Volume per atom and density across crystals that contain gallium

Below you'll find volume per atom and density for 11 crystals that contain gallium. These are calculated values (PBEsol, run in the unnamed code).

| crystal | structure | volume per atom (Å³) | density (g/cm³) |
|---|---|---|---|
| Al2GaInSb4 | R3m | 30.3 | 4.968 |
| GaAlSb2 | P3m1 | 28.8 | 4.897 |
| Ga4Te3Se3 | Pm | 28.0 | 5.323 |
| Ga2HgSe2 | R-3m | 26.3 | 6.294 |
| Al3Ga2InP6 | Pm | 21.1 | 3.417 |
| ZnGaAsS | R3m | 21.0 | 4.781 |
| AgGaS2 | R-3m | 20.0 | 5.024 |
| Y3Ga8 | Immm | 19.4 | 6.423 |
| GaAg3 | P-3m1 | 16.5 | 9.871 |
| NbGa3 | I4/mmm | 15.4 | 8.120 |
| GaCu6Sn | P-6m2 | 13.0 | 9.131 |

Al2GaInSb4 has the largest volume per atom in the table (30.3 Å³), and GaCu6Sn has the smallest volume per atom (13.0 Å³). As a rule, a larger volume per atom goes along with a lower density in this table, though it doesn't hold for every pair. It doesn't hold for Al2GaInSb4 and Al3Ga2InP6. With 30.3 Å³ against 21.1 Å³, Al2GaInSb4 has the larger volume per atom of the two, yet its density (4.968 g/cm³) is higher than that of Al3Ga2InP6 (3.417 g/cm³). Al2GaInSb4 has the larger volume per atom but is still the denser of the two, because its atoms are heavier on average: 91 u against 43 u for Al3Ga2InP6. Density is mean atomic mass over volume per atom, so that accounts for it fully. The 3 crystals that contain aluminium have a mean volume per atom of 26.7 Å³. The rest come to 19.9 Å³.